Results for crystals of space group F-43m that contain arsenic: band gap, formation energy, effective electron mass and lattice parameter a

This table lists the band gap, formation energy, effective electron mass and lattice parameter a of 6 crystals of space group F-43m that contain arsenic, as calculated with PBEsol in VASP 6.6.1.

| crystal | band gap (eV) | formation energy (eV/atom) | electron mass (mₑ) | a (Å) |
|---|---|---|---|---|
| Al2SbAs | 0.450 | −0.233 | 0.094 | 11.857 |
| AlInAs2 | 0.595 | −0.293 | 0.046 | 11.766 |
| Al2AsP | 1.292 | −0.496 | 0.309 | 11.150 |
| Li5AsO | 0.478 | −0.850 | 0.091 | 7.485 |
| CsRbAgAsCl6 | 1.015 | −1.249 | 0.334 | 10.250 |
| Li6AsClO5 | 3.790 | −1.929 | 0.554 | 8.390 |

In most cases, the crystals whose formation energy is higher have a smaller band gap. AlInAs2 and Li5AsO go against this tendency. The formation energy of AlInAs2 is higher (−0.293 eV/atom against −0.850 eV/atom), but its band gap is larger (0.595 eV against 0.478 eV). The largest band gap in the table belongs to Li6AsClO5 (3.790 eV), the smallest to Al2SbAs (0.450 eV).

Typically, PBEsol underestimates band gaps relative to measurement.